**Computed outward shift of the neighbours, maximum shift of a host atom and defect formation energy for aluminium vacancies in crystals that contain oxygen**

In the following table, 10 aluminium vacancies in crystals that contain oxygen are compared by their outward shift of the neighbours, maximum shift of a host atom and defect formation energy, as calculated with SevenNet-l3i5 in SevenNet.

```
crystal	crystal structure	defect	mean outward shift of neighbours (Å)	max. shift of a host atom (Å)	defect formation energy (eV)
LaAlO3	R-3c	Al vacancy, cell of 39 atoms	0.117	0.2	11.2
Al4SiO8	C2/m	Al vacancy (4-fold site), cell of 25 atoms	0.144	0.2	11.5
LuAl3O6	R3	Al vacancy (site 1 of 3), cell of 39 atoms	0.146	0.4	10.1
AlInO3	R3c	Al vacancy, cell of 39 atoms	0.155	0.2	11.1
Al4SnO8	C2/m	Al vacancy (4-fold site), cell of 38 atoms	0.157	0.3	11.8
Al2Ga2SiO8	C2/m	Al vacancy, cell of 25 atoms	0.172	0.2	12.0
BaAl5O9	P6_3/mmc	Al vacancy (4-fold site), cell of 29 atoms	0.201	0.3	11.9
ScAlO3	R32	Al vacancy, cell of 39 atoms	0.257	0.3	10.4
NbAlO4	Cmmm	Al vacancy, +2% biaxial strain in the (001) plane, cell of 23 atoms	0.284	0.4	11.1
Al2GaInO6	Cm	Al vacancy (6-fold site), cell of 29 atoms	0.308	0.5	11.7
```

In most cases, a crystal with a larger outward shift of the neighbours than another also has the larger maximum shift of a host atom of the two. Against this tendency, the maximum shift of a host atom of the Al vacancy in Al2Ga2SiO8 is smaller than that of the Al vacancy in LuAl3O6, 0.2 Å as opposed to 0.4 Å, even though the Al vacancy in Al2Ga2SiO8 has the larger outward shift of the neighbours of the two (0.172 Å as opposed to 0.146 Å). The Al vacancy in Al4SiO8 and the Al vacancy in LuAl3O6 have nearly the same outward shift of the neighbours (0.144 Å and 0.146 Å), but their maximum shift of a host atom differs clearly: 0.2 Å against 0.4 Å. Of the crystals listed, the Al vacancy in Al2GaInO6 has the largest outward shift of the neighbours, at 0.308 Å, and the Al vacancy in LaAlO3 has the smallest, at 0.117 Å. Each defect is neutral, and its energy is taken relative to the pure elements with which atoms are exchanged.